Computed elastic constant C11, shear modulus and elastic constant C13 of crystals that contain sulfur

The following table holds the elastic constant C11, shear modulus and elastic constant C13 of 12 crystals that contain sulfur. Each value was obtained from a PBE calculation in CP2K.

| crystal | structure | C11 (GPa) | shear modulus (GPa) | C13 (GPa) |
|---|---|---|---|---|
| CdHgTeS | P3m1 | 55 | 12.12 | 26.7 |
| AuPS4 | I-4 | 49 | 12.56 | 22.8 |
| Cd2HgTe2S | P3m1 | 59 | 13.29 | 25.5 |
| Cd4TeSeS2 | P3m1 | 64 | 14.18 | 30.8 |
| ScGaAu2S4 | P-3m1 | 78 | 20.70 | 51.5 |
| CaZrS3 | R32 | 95 | 23.50 | 48.6 |
| SnPbSeS | R3m | 81 | 23.77 | 28.4 |
| KScTeS | R3m | 76 | 24.37 | 20.5 |
| Zn2TeS | R3m | 90 | 25.51 | 30.4 |
| LiYS2 | R-3m | 115 | 29.94 | 20.8 |
| Hf2SN2 | P6_3/mmc | 284 | 76.05 | 98.8 |
| Ta2CS | R-3m | 339 | 96.76 | 163.7 |

The shear modulus is highest for Ta2CS (96.76 GPa). It is lowest for CdHgTeS (12.12 GPa). Crystals with a higher shear modulus tend to have a higher elastic constant C11 as well.

The tendency does not hold for KScTeS and CaZrS3. Although the shear modulus is higher for KScTeS, at 24.37 GPa compared with 23.50 GPa, its elastic constant C11 of 76 GPa is lower than the 95 GPa of CaZrS3. For the 3 crystals that contain cadmium, the mean shear modulus is 13.20 GPa. It is 37.02 GPa for all other crystals.